For 10 crystals that contain oxygen I give here the minimum direct gaps. The values come from my own calculations with rSCAN, run in VASP 6.6.1. The structures used here had been relaxed beforehand with LDA, not with the method of the calculations themselves. I did not calculate the mean atomic mass: it follows from the formula alone.

```json
[
  {"crystal": "Bi2SeO2 (I4/mmm)", "minimum direct gap (eV)": 2.0, "mean atomic mass (u)": 105.8},
  {"crystal": "PbTiO3 (P4mm)", "minimum direct gap (eV)": 2.2, "mean atomic mass (u)": 60.6},
  {"crystal": "NaBiO3 (R3c)", "minimum direct gap (eV)": 0.9, "mean atomic mass (u)": 56.0},
  {"crystal": "HfTiO4 (I-4m2)", "minimum direct gap (eV)": 3.0, "mean atomic mass (u)": 48.4},
  {"crystal": "ZrO2 (rutile)", "minimum direct gap (eV)": 4.2, "mean atomic mass (u)": 41.1},
  {"crystal": "InHO2 (Pmn2_1)", "minimum direct gap (eV)": 2.8, "mean atomic mass (u)": 37.0},
  {"crystal": "Zr2SiGeO8 (I-4)", "minimum direct gap (eV)": 5.0, "mean atomic mass (u)": 34.3},
  {"crystal": "MgZnO2 (Cmmm)", "minimum direct gap (eV)": 2.6, "mean atomic mass (u)": 30.4},
  {"crystal": "Si3SnO8 (C2)", "minimum direct gap (eV)": 4.3, "mean atomic mass (u)": 27.6},
  {"crystal": "SiGeO4 (P2_1)", "minimum direct gap (eV)": 5.0, "mean atomic mass (u)": 27.5}
]
```

A mean minimum direct gap of 4.8 eV for the 3 crystals that contain silicon stands against a mean of 2.5 eV for all others. I see a general tendency for the minimum direct gap to be smaller in crystals whose mean atomic mass is higher. Compare ZrO2 and MgZnO2. Although the mean atomic mass of ZrO2 (41.1 u) is higher than that of MgZnO2 (30.4 u), the minimum direct gap of ZrO2 (4.2 eV) is larger than that of MgZnO2 (2.6 eV).